The following table gives calculated values for 8 crystals with the rock-salt structure: the lattice parameters a, obtained with PBEsol+D3(BJ) in the unnamed code. The mean atomic mass is simply worked out from the formula, not obtained from the calculations.

```
crystal  mean atomic mass (u)  a (Å)
NbC                      52.5   4.42
HfC                      95.3   4.58
PbTe                    167.4   6.35
TiC                      29.9   4.26
ZrC                      51.6   4.64
TaN                      97.5   4.35
SnTe                    123.2   6.20
NiO                      37.3   4.11
```

The lattice parameter a mostly follows the mean atomic mass: crystals with a higher mean atomic mass generally show a larger lattice parameter a. Not every pair follows the tendency. TaN has the higher mean atomic mass (97.5 u, compared with 51.6 u for ZrC), yet its lattice parameter a is smaller (4.35 Å, compared with 4.64 Å). With 6.35 Å, the lattice parameter a of PbTe is the largest in the table. The lattice parameter a of NiO, 4.11 Å, is the smallest.